The change in volume per atom and distance to the site's neighbours below were calculated for 10 point defects in crystals that contain lead with PET-OMat-S, using UPET.

```
crystal    crystal structure                                                                 defect  change in volume (%)  mean distance to neighbours (Å)
Ni3Pb2S2                R-3m   Sn-doped, −1.5% biaxial strain in the (0001) plane, cell of 28 atoms                  −1.1                             2.68
Pb4Te3Se              P4/mmm                                                               16.7% Sb                  −1.0                             3.23
SnPbTe2                 R-3m                                                               14.3% Sb                  −0.8                             3.15
PbTe               rock salt                                             Cu-doped, cell of 32 atoms                  −0.4                             3.08
PbSe               rock salt                                             Gd-doped, cell of 32 atoms                  −0.2                             2.97
SiSn2Pb                 Pmm2                                                               6.25% In                  −0.2                             2.87
TaAlPb2O6             P4/mmm                                              W-doped, cell of 40 atoms                   0.0                             1.99
Si2Ge3Pb                P3m1  As-doped, +0.75% biaxial strain in the (0001) plane, cell of 24 atoms                   0.3                             2.64
CaPbH4                Pmn2_1                                             Na-doped, cell of 24 atoms                   0.9                             2.62
Ag2PbO2                 C2/c                                                                 25% Mg                   5.8                             2.04
```

On the whole, the change in volume per atom is smaller where the distance to the site's neighbours is larger. One exception is Cu-doped PbTe compared with Sn-doped Ni3Pb2S2: a larger distance to the site's neighbours (3.08 Å against 2.68 Å), but a larger change in volume per atom (−0.4 % against −1.1 %). Likewise, Na-doped CaPbH4 has a larger distance to the site's neighbours than W-doped TaAlPb2O6 (2.62 Å against 1.99 Å), yet its change in volume per atom is larger, at 0.9 % against 0.0 %. Of all entries, Ag2PbO2 with 25% Mg has the largest change in volume per atom (5.8 %) and Sn-doped Ni3Pb2S2 the smallest change in volume per atom (−1.1 %).